### Crystals of space group Cm and their band gap and volume per atom

The table lists band gap and volume per atom for 11 crystals of space group Cm. All values were calculated with AM05 in SIESTA.

| crystal | band gap (eV) | volume per atom (Å³) |
|---|---|---|
| AlB6P3N4 | 0.00 | 8.62 |
| Al2In3BN6 | 1.10 | 12.05 |
| AlB6Sb3N4 | 0.00 | 12.13 |
| Al2GaIn3N6 | 0.80 | 13.23 |
| CoNiPt6Si8 | 0.00 | 14.02 |
| SiGe4C | 0.00 | 19.14 |
| AlBSb2 | 0.00 | 19.44 |
| MgZrS3 | 0.39 | 21.78 |
| YZrHfTi | 0.00 | 22.62 |
| AlGa3Bi3P | 0.00 | 29.15 |
| AlGa2Sb3 | 0.16 | 29.38 |

- Volume per atom ranges from 8.62 Å³ for AlB6P3N4 up to 29.38 Å³ for AlGa2Sb3.
- Sorting the table by band gap leaves the volume per atom without any clear pattern.
- The mean volume per atom is 11.51 Å³ among the 4 crystals that contain nitrogen and 22.22 Å³ among the others.